### Net spin moments per atom for crystals of three elements

Calculations with TPSS in VASP supplied the net spin moments per atom shown here for 11 crystals of three elements. Prior to these calculations, PBEsol was used to relax the structures. Mean atomic mass is not a calculated result but follows from the chemical formula.

| crystal | structure | mean atomic mass (u) | net moment per atom (μB) |
|---|---|---|---|
| Fe6NiPt | P4/mmm | 73.61 | 2.14 |
| MnIrSb | half-Heusler | 122.97 | 1.02 |
| Co2RhIr | Cm | 103.25 | 0.71 |
| CrSeO4 | C2/c | 32.49 | 0.67 |
| Hf2VN3 | P2/m | 74.99 | 0.28 |
| BaTi3O6 | P4/mmm | 37.69 | 0.18 |
| IrMoO4 | P2_1/c | 58.69 | 0.17 |
| HfVS4 | Pc | 59.61 | 0.17 |
| Nb2CrFe | P4/mmm | 73.41 | 0.09 |
| V2Ni9W | R3m | 67.83 | 0.06 |
| MnCdTe2 | Pmmm | 105.64 | 0.00 |

Fe6NiPt has the largest net spin moment per atom in the table, at 2.14 μB, and MnCdTe2 the smallest, at 0.00 μB. Sorted by mean atomic mass, the crystals fall in no recognizable order of net spin moment per atom. Similar mean atomic mass need not mean similar net spin moment per atom: Fe6NiPt (73.61 u, 2.14 μB) and Hf2VN3 (74.99 u, 0.28 μB) show this.